The table lists volume per atom and lattice parameter c for 7 crystals of space group P4_2/mnm that contain oxygen. All values were calculated at the LDA level with VASP.

```
crystal  volume per atom (Å³)   c (Å)
VO2                       9.3  2.7226
BeO                       7.0  2.6664
CuO                      11.2  2.9427
MgO                      12.0  3.2455
BiO2                     15.1  3.5196
NbO2                     11.4  2.8727
CdO                      16.4  3.6161
```

Of all entries, CdO has the largest volume per atom, 16.4 Å³. BeO has the smallest one, 7.0 Å³. In this table, lattice parameter c and volume per atom tend to rise together. The tendency does not hold for CuO compared with NbO2. CuO has the larger lattice parameter c, 2.9427 Å against 2.8727 Å. Its volume per atom of 11.2 Å³ is still smaller than the 11.4 Å³ of NbO2.